Using GPAW at the PBE+D3(BJ) level, I obtained the defect formation energy and maximum gap near the Fermi level of 15 point defects in crystals that contain chlorine, as listed below.

```
crystal      crystal structure                                                                      defect  defect formation energy (eV)  max. gap near the Fermi level (eV)
MgZnCl4                   P2/m                                         Mg-on-Zn antisite, cell of 24 atoms                         -2.45                                4.57
BiTeCl                  P6_3mc   Bi interstitial, −1% biaxial strain in the (0001) plane, cell of 25 atoms                          1.91                                0.33
HfNCl                     R-3m                                            F interstitial, cell of 25 atoms                          0.18                                2.04
HfCl4                     P2/c                                  Cl vacancy (1-fold site), cell of 29 atoms                          3.64                                2.72
Al2Se2BrCl                Pmm2  Li interstitial, −1.2% biaxial strain in the (001) plane, cell of 25 atoms                         -0.53                                0.94
Mg3Cl5F                   P3m1                                                 F vacancy, cell of 35 atoms                          6.31                                3.33
AlCl3                     C2/m   O interstitial, −1.5% biaxial strain in the (001) plane, cell of 33 atoms                          0.10                                3.33
Ti2BrN2Cl                  R3m                                  Ti vacancy (site 2 of 2), cell of 23 atoms                         10.40                                0.95
BiSCl                     Pnma                                            S interstitial, cell of 25 atoms                          1.45                                1.25
ZrCl4                     P2/c                                  Cl vacancy (2-fold site), cell of 29 atoms                          1.42                                2.83
Li2Mo6P3Cl3                 Pm                           Cl-on-Mo antisite (site 2 of 6), cell of 28 atoms                          1.39                                0.20
HfTiCl8                     P2                                  Cl vacancy (site 3 of 4), cell of 29 atoms                          2.33                                2.30
ZrNCl                     R-3m                                                Cl vacancy, cell of 23 atoms                          3.77                                1.87
Hf2BrN2Cl                  R3m                                                Br vacancy, cell of 23 atoms                          3.64                                2.01
NbS2Cl2                   C2/m                                   S vacancy (site 2 of 2), cell of 29 atoms                          0.84                                1.26
```

The maximum gap near the Fermi level ranges from 0.20 eV for the Cl-on-Mo antisite in Li2Mo6P3Cl3 up to 4.57 eV for the Mg-on-Zn antisite in MgZnCl4. No clear tendency links the maximum gap near the Fermi level to the defect formation energy among these crystals.